Computed Fermi velocity and volume per atom for crystals that contain nitrogen

This table collects calculated Fermi velocity and volume per atom for 15 crystals that contain nitrogen, obtained with LAK in VASP. The mean atomic mass follows from the chemical formula alone.

| crystal | structure | mean atomic mass (u) | mean Fermi velocity (×10⁵ m/s) | volume per atom (Å³) |
|---|---|---|---|---|
| CrN | WC type | 33.0 | 3.23 | 8.193 |
| TaVCN | R3m | 64.5 | 4.59 | 10.262 |
| WN | WC type | 98.9 | 7.17 | 10.329 |
| Nb2CN | P4/mmm | 53.0 | 7.81 | 11.250 |
| TaNbCN | R3m | 75.0 | 7.98 | 11.459 |
| ZrTiCN | R3m | 41.3 | 6.73 | 11.481 |
| HfTaN2 | P-6m2 | 96.9 | 3.30 | 11.544 |
| ZrHfN2 | P-6m2 | 74.4 | 5.85 | 12.095 |
| ZrN | WC type | 52.6 | 3.04 | 12.707 |
| Ga2PN | P4/mmm | 46.1 | 5.00 | 13.639 |
| HfN | zinc blende | 96.2 | 7.90 | 14.870 |
| InAsN2 | P-4m2 | 54.4 | 7.74 | 15.246 |
| CeN | rock salt | 77.1 | 2.11 | 16.611 |
| Ca2N | R-3m | 31.4 | 5.36 | 24.308 |
| Sr2N | R-3m | 63.1 | 5.23 | 30.420 |

The values of Fermi velocity span from 7.98 ×10⁵ m/s for TaNbCN down to 2.11 ×10⁵ m/s for CeN. No clear trend links the Fermi velocity to the mean atomic mass here.